For 10 films with (100) faces, we calculated the density of states near the Fermi level and work function with r2SCAN, using VASP 6.6.1. The results are collected in the table that follows. The crystal structures used here had been relaxed beforehand with a different method, PBEsol.

| crystal | crystal structure | film | DOS within 0.2 eV of the Fermi level (states/eV per atom) | work function (eV) |
|---|---|---|---|---|
| FeNi(100) | P4/nmm | 3.7 Å | 0.8 | 3.9 |
| TaMo(100) | Cmmm | 11.2 Å | 1.1 | 3.9 |
| Rh2IrSn(100) | I4/mmm | 4.0 Å | 1.1 | 4.6 |
| RhRu(100) | C2 | 12.6 Å | 1.1 | 4.7 |
| CoPd(100) | Pmmn | 9.2 Å | 0.8 | 4.4 |
| NiPtSiGe(100) | Pmn2_1 | 5.3 Å | 0.5 | 4.8 |
| LaIrSi3(100) | I4mm | 8.5 Å | 0.4 | 4.1 |
| Al2Ni(100) | Immm | 4.7 Å | 0.4 | 4.5 |
| Na2MgAlSi2(100) | – | 8 Å, Mg at the surface | 0.5 | 3.8 |
| TiAl3(100) | I4/mmm | 3.8 Å | 1.0 | 4.3 |

The largest work function belongs to NiPtSiGe(100) (4.8 eV), while Na2MgAlSi2(100) has the smallest (3.8 eV). There is no evident pattern connecting the density of states near the Fermi level with the work function among these crystals.